In this example we computed the change in volume per atom and distance to the site's neighbours of 14 phosphorus-doped crystals. Every calculation used PBE+D3(BJ) and was run in the unnamed code.

```
crystal     crystal structure                                                                defect  change in volume (%)  mean distance to neighbours (Å)
BiSbTe2Se                 R3m                                             P-doped, cell of 35 atoms                -1.312                            2.904
ZrMoS4                  P-6m2   P-doped, −1.6% biaxial strain in the (0001) plane, cell of 24 atoms                -0.149                            2.593
Hf2SnSe6                P-3m1                                             P-doped, cell of 36 atoms                -1.581                            2.551
Zr3Se4S2                P-3m1                                             P-doped, cell of 36 atoms                -1.044                            2.549
InTe                      R3m                                             P-doped, cell of 28 atoms                -2.625                            2.543
Hf2TeSe2S                P3m1                                             P-doped, cell of 24 atoms                -1.228                            2.535
Zr2TeSe2S                P3m1                                             P-doped, cell of 36 atoms                 0.628                            2.515
In4TeSeS2                P3m1   P-doped, −1.5% biaxial strain in the (0001) plane, cell of 32 atoms                -1.666                            2.505
TaW2MoS8                 Pmm2                                             P-doped, cell of 24 atoms                -0.234                            2.446
WMoSe2S2                   Cm                                             P-doped, cell of 36 atoms                -1.182                            2.427
W2TeSe3                  P3m1                                             P-doped, cell of 24 atoms                -1.836                            2.423
NbWTeSe3                 P3m1                                             P-doped, cell of 24 atoms                -0.554                            2.420
WMo3SeS7                 P3m1                                             P-doped, cell of 48 atoms                -0.585                            2.419
Ga3InTeSe3               P3m1  P-doped, −0.75% biaxial strain in the (0001) plane, cell of 32 atoms                -2.285                            2.319
```

The largest change in volume per atom in the table belonged to P-doped Zr2TeSe2S, with 0.628 %, and the smallest to P-doped InTe, with -2.625 %. We looked for a trend between the change in volume per atom and the distance to the site's neighbours and did not find one in this table. Among the crystals, 3 contain indium. Their mean change in volume per atom was -2.192 %, while the others had a mean change in volume per atom of -0.825 %.